### Computed band gap and formation energy for crystals of space group Cmc2_1

Below are 15 crystals of space group Cmc2_1 with their band gap and formation energy. The values come from calculations with PBEsol, run in the unnamed plane-wave code.

| crystal | band gap (eV) | formation energy (eV/atom) |
|---|---|---|
| B3Sb2P | 0.86 | 0.13 |
| In3As2P | 0.00 | −0.19 |
| Ag2SiSe3 | 0.40 | −0.22 |
| RuMo2N3 | 0.00 | −0.27 |
| Ga3As2P | 0.85 | −0.34 |
| Ga3AsP2 | 0.99 | −0.36 |
| LiGe2N3 | 2.89 | −0.43 |
| MoP2 | 0.00 | −0.64 |
| Mg2PN3 | 3.59 | −1.04 |
| Mg2ZnSe2S | 2.36 | −1.09 |
| Sc2GaN3 | 0.94 | −1.37 |
| TaAlO4 | 3.30 | −2.76 |
| ScTaO4 | 3.46 | −3.13 |
| LuTaO4 | 3.54 | −3.19 |
| BaMgF4 | 6.99 | −3.72 |

Of these crystals, B3Sb2P has the highest formation energy, at 0.13 eV/atom. BaMgF4 has the lowest formation energy, at −3.72 eV/atom. In general, the larger the band gap, the lower the formation energy. Compare B3Sb2P and MoP2. The band gap is larger for B3Sb2P (0.86 eV) than for MoP2 (0.00 eV). The formation energy is higher for B3Sb2P (0.13 eV/atom) than for MoP2 (−0.64 eV/atom). LiGe2N3 and Sc2GaN3 break the tendency too. LiGe2N3 has the larger band gap, 2.89 eV against 0.94 eV. Yet its formation energy is higher: −0.43 eV/atom against −1.37 eV/atom. For band gap, Mg2PN3 and LuTaO4 are close, at 3.59 eV and 3.54 eV. For formation energy they are far apart, at −1.04 eV/atom and −3.19 eV/atom. The table can be split by whether the crystals contain tantalum. The 3 that do have a mean formation energy of −3.03 eV/atom. The others have a mean of −0.80 eV/atom.